## Calculated band gap and net spin moment per atom of crystals of space group R32 that contain oxygen

For this entry we calculated the band gap and net spin moment per atom of 7 crystals of space group R32 that contain oxygen, using r2SCAN as implemented in VASP. The mean atomic mass is not a calculated result. It follows directly from the formula.

| crystal | band gap (eV) | mean atomic mass (u) | net moment per atom (μB) |
|---|---|---|---|
| ZrFe2PbO6 | 0.35 | 50.6 | 1.00 |
| HfFe2PbO6 | 0.34 | 59.3 | 1.00 |
| BaHfFe2O6 | 0.23 | 52.4 | 1.00 |
| LaFe3B4O12 | 1.52 | 27.1 | 0.75 |
| LaAl2RuO6 | 1.08 | 39.0 | 0.50 |
| SrTi2B2O7 | 0.40 | 26.4 | 0.17 |
| Ba6Ni5O15 | 0.70 | 52.2 | 0.08 |

Of all the entries, LaFe3B4O12 has the largest band gap, at 1.52 eV, and BaHfFe2O6 has the smallest, at 0.23 eV. If you sort by mean atomic mass, you will see the band gap fall as the mean atomic mass rises for most of the crystals, though not for every one. Take LaAl2RuO6 (mean atomic mass 39.0 u, band gap 1.08 eV) and SrTi2B2O7 (mean atomic mass 26.4 u, band gap 0.40 eV). The first has the higher mean atomic mass, but its band gap is larger, which goes against the trend.